# The Debye temperature, formation energy, elastic constant C33 and shear modulus of crystals of space group P4mm that contain oxygen

This table holds calculated values, not measured ones: the Debye temperature, formation energy, elastic constant C33 and shear modulus of 18 crystals of space group P4mm that contain oxygen, obtained with PBEsol in VASP 6.6.1.

```json
[
  {"crystal": "TiPbSeO2", "elastic Debye temperature (K)": 292.59, "formation energy (eV/atom)": -1.843, "C33 (GPa)": 103.95, "shear modulus (GPa)": 35.9},
  {"crystal": "WSeO6", "elastic Debye temperature (K)": 480.85, "formation energy (eV/atom)": -1.150, "C33 (GPa)": 67.85, "shear modulus (GPa)": 67.3},
  {"crystal": "TiSnPb2O6", "elastic Debye temperature (K)": 355.94, "formation energy (eV/atom)": -1.953, "C33 (GPa)": 130.99, "shear modulus (GPa)": 54.5},
  {"crystal": "MoTeO6", "elastic Debye temperature (K)": 657.32, "formation energy (eV/atom)": -1.410, "C33 (GPa)": 369.43, "shear modulus (GPa)": 109.8},
  {"crystal": "ReMoO6", "elastic Debye temperature (K)": 590.35, "formation energy (eV/atom)": -1.831, "C33 (GPa)": 343.40, "shear modulus (GPa)": 104.0},
  {"crystal": "CaTaNO2", "elastic Debye temperature (K)": 424.27, "formation energy (eV/atom)": -2.419, "C33 (GPa)": 108.06, "shear modulus (GPa)": 61.4},
  {"crystal": "CsNbO3", "elastic Debye temperature (K)": 314.00, "formation energy (eV/atom)": -2.562, "C33 (GPa)": 58.97, "shear modulus (GPa)": 31.1},
  {"crystal": "Ba2ZrTiO6", "elastic Debye temperature (K)": 537.92, "formation energy (eV/atom)": -3.309, "C33 (GPa)": 222.77, "shear modulus (GPa)": 93.9},
  {"crystal": "Ba2TiPbO6", "elastic Debye temperature (K)": 436.70, "formation energy (eV/atom)": -2.495, "C33 (GPa)": 161.42, "shear modulus (GPa)": 74.7},
  {"crystal": "Ba2TiSnO6", "elastic Debye temperature (K)": 523.15, "formation energy (eV/atom)": -2.771, "C33 (GPa)": 203.20, "shear modulus (GPa)": 94.5},
  {"crystal": "Ca2ZrTiO6", "elastic Debye temperature (K)": 442.68, "formation energy (eV/atom)": -3.258, "C33 (GPa)": 98.40, "shear modulus (GPa)": 39.0},
  {"crystal": "SrTaNO2", "elastic Debye temperature (K)": 476.25, "formation energy (eV/atom)": -2.474, "C33 (GPa)": 159.54, "shear modulus (GPa)": 91.4},
  {"crystal": "TiPbTeO2", "elastic Debye temperature (K)": 278.00, "formation energy (eV/atom)": -1.678, "C33 (GPa)": 107.08, "shear modulus (GPa)": 35.7},
  {"crystal": "BaTaNO2", "elastic Debye temperature (K)": 461.20, "formation energy (eV/atom)": -2.473, "C33 (GPa)": 152.33, "shear modulus (GPa)": 98.4},
  {"crystal": "Ti2SnPbO6", "elastic Debye temperature (K)": 345.08, "formation energy (eV/atom)": -2.405, "C33 (GPa)": 47.01, "shear modulus (GPa)": 39.7},
  {"crystal": "CaNbNO2", "elastic Debye temperature (K)": 453.99, "formation energy (eV/atom)": -2.350, "C33 (GPa)": 83.95, "shear modulus (GPa)": 46.7},
  {"crystal": "PbTiO3", "elastic Debye temperature (K)": 343.88, "formation energy (eV/atom)": -2.417, "C33 (GPa)": 51.50, "shear modulus (GPa)": 46.8},
  {"crystal": "Ba2HfTiO6", "elastic Debye temperature (K)": 513.32, "formation energy (eV/atom)": -3.353, "C33 (GPa)": 241.53, "shear modulus (GPa)": 100.7}
]
```

The highest shear modulus in the table belongs to MoTeO6, at 109.8 GPa, and the lowest to CsNbO3, at 31.1 GPa. As a tendency, the shear modulus and the Debye temperature rise together in this table. TiSnPb2O6 and Ca2ZrTiO6 go against this: with 54.5 GPa against 39.0 GPa, TiSnPb2O6 has the higher shear modulus, while its Debye temperature (355.94 K) is lower than that of Ca2ZrTiO6 (442.68 K). The same kind of exception occurs with CaTaNO2 and CaNbNO2. Although CaTaNO2 has a higher shear modulus (61.4 GPa, versus 46.7 GPa for CaNbNO2), its Debye temperature is lower, namely 424.27 K versus 453.99 K. For CaTaNO2 61.4 GPa, SrTaNO2 91.4 GPa, BaTaNO2 98.4 GPa, where one element is replaced by the next heavier member of its group, the shear modulus goes up every time. The 5 crystals that contain barium have a mean shear modulus of 92.4 GPa, the others one of 58.7 GPa.